Each row holds one of 14 crystals of three elements. The columns give the Debye temperature, Young's modulus and maximum zone-centre phonon frequency without LO shift, calculated with PBE in the unnamed plane-wave code.

| crystal | elastic Debye temperature (K) | Young's modulus (GPa) | max. phonon at Γ, no LO shift (cm⁻¹) |
|---|---|---|---|
| InCu7O4 (C2/m) | 163.29 | 24 | 626.3 |
| KPd2As2 (P4/mmm) | 212.53 | 51 | 202.9 |
| Eu2TeS (P4/mmm) | 224.65 | 70 | 151.6 |
| Ga2HgS4 (I-4) | 244.56 | 53 | 340.4 |
| ScTaCo2 (P4/mmm) | 351.26 | 168 | 256.8 |
| CaSiGe (R3m) | 410.52 | 102 | 317.7 |
| YVO3 (cubic perovskite) | 446.91 | 133 | 677.9 |
| Ni3PdSi4 (P2_1/m) | 482.89 | 191 | 419.5 |
| AgPO3 (Fd-3m) | 565.42 | 218 | 775.4 |
| Ti2Sn3O10 (P4_2/mnm) | 586.97 | 239 | 729.3 |
| Al2InN3 (Cmc2_1) | 640.47 | 240 | 693.4 |
| NbCrO4 (Cmmm) | 651.91 | 259 | 702.4 |
| SiGeO4 (Cmmm) | 880.86 | 386 | 846.0 |
| Sc3Al2N5 (Immm) | 903.94 | 362 | 692.5 |

The largest value of the Young's modulus is 386 GPa, for SiGeO4. The smallest is 24 GPa, for InCu7O4. A higher Debye temperature tends to go with a higher Young's modulus. The rule does not hold for every pair. Against the trend, the Young's modulus of Ga2HgS4 is lower than that of Eu2TeS, at 53 GPa against 70 GPa. This holds although the Debye temperature of Ga2HgS4 is higher, at 244.56 K against 224.65 K.